## Crystals that contain oxygen: density and longitudinal speed of sound

We look at the density and longitudinal speed of sound of 7 crystals that contain oxygen. The numbers are calculated, not measured. The method is PET-OMat-S, and the program is UPET. Unlike the other columns, the mean atomic mass is not computed. It is taken from the formula.

```
crystal	structure	mean atomic mass (u)	density (g/cm³)	longitudinal speed of sound (km/s)
TiSiO4	I-4m2	23.3	3.7	9.268
Li2NbVO6	R3	25.4	4.0	6.099
TiV2WO8	C2/m	38.5	5.7	7.451
VCu4O4	I-4	41.0	5.8	4.844
LaFeAs2O6	R3m	44.1	4.2	4.613
ReMoO6	P4/mbm	47.3	5.7	7.416
LaMnBiO	P4/nmm	104.7	7.3	3.685
```

Of all crystals in the table, TiSiO4 has the highest longitudinal speed of sound, at 9.268 km/s. The lowest longitudinal speed of sound belongs to LaMnBiO, at 3.685 km/s. Crystals with a higher longitudinal speed of sound mostly have a lower mean atomic mass. This is a tendency, not a strict rule. ReMoO6 and VCu4O4 do not fit the tendency. ReMoO6 has a higher longitudinal speed of sound (7.416 km/s, against 4.844 km/s for VCu4O4). Its mean atomic mass is higher all the same (47.3 u, against 41.0 u). A caution applies here. The calculations say nothing about whether each crystal can be made. Some are known only on paper.